The values in the table are not measured but calculated: net spin moment per atom, shear modulus and bulk modulus for 8 crystals of three elements, obtained with PBE+D3(BJ) in the unnamed plane-wave code.

```
crystal  structure  net moment per atom (μB)  shear modulus (GPa)  bulk modulus (GPa)
ReMo3S8      P-6m2                     0.023                 42.3                56.4
ReW3Se8      P-6m2                     0.035                 39.5                51.2
NbReS4       P-6m2                     0.037                 27.4                42.6
VSnS4        P-3m1                     0.167                 25.4                41.1
VPtS4         P2/m                     0.179                 32.0                53.8
VSnSe4       P-3m1                     0.184                 18.7                41.8
V2Se3S       P-3m1                     0.278                 27.6                48.7
MnPbI4        R-3m                     0.833                  8.4                16.2
```

The largest net spin moment per atom in the table is that of MnPbI4, at 0.833 μB. At the other end stands ReMo3S8, with 0.023 μB. Here the shear modulus and the net spin moment per atom tend to move in opposite directions.

A case that runs against it is VPtS4, whose shear modulus of 32.0 GPa exceeds the 27.4 GPa of NbReS4, while its net spin moment per atom of 0.179 μB is larger than the value for NbReS4, 0.037 μB. A mean net spin moment per atom of 0.032 μB is found for the 3 crystals that contain rhenium, and one of 0.328 μB for the rest.